**Calculated densities of states near the Fermi level of crystals of space group Pnma that contain silicon**

The table lists the densities of states near the Fermi level of 6 crystals of space group Pnma that contain silicon, calculated with LDA in SIESTA 5.4.2. Prior to these calculations, all structures were relaxed with PBEsol. Of the quantities in the table, the mean atomic mass alone is fixed by the formula and is not a calculated result.

| crystal | mean atomic mass (u) | DOS within 0.2 eV of the Fermi level (states/eV per atom) |
|---|---|---|
| TiSi | 37.98 | 0.300 |
| NiSi | 43.39 | 0.242 |
| ZrSi | 59.65 | 0.258 |
| PdSi | 67.25 | 0.236 |
| HfSi | 103.29 | 0.217 |
| PtSi | 111.58 | 0.231 |

Mean atomic mass and density of states near the Fermi level are negatively correlated in this set: crystals whose mean atomic mass is higher mostly have a lower density of states near the Fermi level. This does not apply to every pair. ZrSi has a higher mean atomic mass than NiSi (59.65 u and 43.39 u) and nevertheless a higher density of states near the Fermi level (0.258 states/eV per atom and 0.242 states/eV per atom). TiSi and HfSi mark the two ends of the density of states near the Fermi level range, at 0.300 states/eV per atom and 0.217 states/eV per atom respectively.